Density of states near the Fermi level, mean nearest-neighbour distance and work function of films that contain tungsten

This table covers 9 films that contain tungsten. The columns give density of states near the Fermi level, mean nearest-neighbour distance and work function, calculated with r2SCAN in the unnamed code.

| crystal | crystal structure | film | DOS within 0.2 eV of the Fermi level (states/eV per atom) | mean nearest-neighbour distance (Å) | work function (eV) |
|---|---|---|---|---|---|
| W2C(010) | Pbcn | 6.0 Å | 0.6 | 2.08 | 4.37 |
| Ta3NbWC5(100) | – | 9 Å, W at the surface | 0.4 | 2.08 | 4.76 |
| HfWN2(11-20) | P-6m2 | 8.7 Å | 0.5 | 2.12 | 4.33 |
| ZrWC2(11-20) | P-6m2 | 9.3 Å | 0.4 | 2.14 | 3.78 |
| TaW2Si6(100) | C2/m | 15.8 Å | 0.4 | 2.58 | 4.38 |
| WMo(001) | – | 9 Å, Mo at the surface | 0.8 | 2.66 | 4.74 |
| Ta10CoRuW8(110) | – | 9 Å, Co at the surface | 0.8 | 2.69 | 4.79 |
| TaNbW(001) | – | 10 Å, Ta at the surface | 0.9 | 2.73 | 4.10 |
| Ta8W(100) | I4/mmm | 9.8 Å | 0.9 | 2.75 | 3.80 |

Where the mean nearest-neighbour distance is larger, the density of states near the Fermi level is mostly higher too. TaW2Si6(100) does not follow this. Its mean nearest-neighbour distance is larger than that of W2C(010), 2.58 Å against 2.08 Å. Yet its density of states near the Fermi level is lower: 0.4 states/eV per atom against 0.6 states/eV per atom.